The mean nearest-neighbour distance and surface energy in this table come from SevenNet-l3i5 calculations in SevenNet and cover 11 films with (10-10) faces.

| crystal | crystal structure | film | mean nearest-neighbour distance (Å) | surface energy (J/m²) |
|---|---|---|---|---|
| Co(10-10) | hcp | 13.0 Å | 2.45 | 2.0 |
| KAgBr2(10-10) | P-3m1 | 3.7 Å | 2.94 | 0.1 |
| BaCa2F6(10-10) | P-3m1 | 7.0 Å | 2.28 | 0.5 |
| AlInCu2O4(10-10) | P-3m1 | 13.5 Å | 1.90 | 0.3 |
| Lu(10-10) | hcp | 12.2 Å | 3.40 | 0.7 |
| CsTlI2(10-10) | P-3m1 | 18.0 Å | 3.56 | 0.1 |
| Sc(10-10) | hcp | 14.4 Å | 3.20 | 1.2 |
| MgO(10-10) | wurtzite | 14.3 Å | 1.96 | 1.2 |
| ZnCoTe2(10-10) | P-3m1 | 14.5 Å | 2.61 | 0.3 |
| TiSe(10-10) | NiAs type | 11.6 Å | 2.54 | 0.5 |
| Re(10-10) | hcp | 11.9 Å | 2.72 | 2.5 |

Mean nearest-neighbour distance ranges from 1.90 Å for AlInCu2O4(10-10) up to 3.56 Å for CsTlI2(10-10). Knowing the surface energy of a crystal here tells you little about its mean nearest-neighbour distance.